Crystals of space group P4_2/nmc: band gap and mean nearest-neighbour distance

For 9 crystals of space group P4_2/nmc we ran rVV10 calculations in the unnamed plane-wave code. The table shows the resulting band gap and mean nearest-neighbour distance. Unlike the other columns, the mean atomic mass is taken from the formula and not from the calculations.

| crystal | band gap (eV) | mean nearest-neighbour distance (Å) | mean atomic mass (u) |
|---|---|---|---|
| PbS2 | 0.0 | 2.61 | 90.4 |
| CuI2 | 0.0 | 2.58 | 105.8 |
| ZrSe2 | 0.4 | 2.71 | 83.1 |
| SnS2 | 0.6 | 2.46 | 60.9 |
| GeS2 | 0.7 | 2.28 | 45.6 |
| HgI2 | 0.8 | 2.88 | 151.5 |
| SiS2 | 1.6 | 2.18 | 30.7 |
| ZnI2 | 1.9 | 2.66 | 106.4 |
| MgI2 | 2.9 | 2.76 | 92.7 |

Among these crystals, HgI2 has the largest mean nearest-neighbour distance (2.88 Å) and SiS2 the smallest (2.18 Å). Crystals with a larger mean nearest-neighbour distance tend to have a higher mean atomic mass as well, though not in every case. Not every pair follows this. For ZrSe2 the mean nearest-neighbour distance is 2.71 Å and the mean atomic mass is 83.1 u. For CuI2 they are 2.58 Å and 105.8 u. So the larger mean nearest-neighbour distance here comes with the lower mean atomic mass. The series SiS2 2.18 Å, GeS2 2.28 Å, SnS2 2.46 Å, PbS2 2.61 Å shows a steady rise in mean nearest-neighbour distance as one element moves down its group.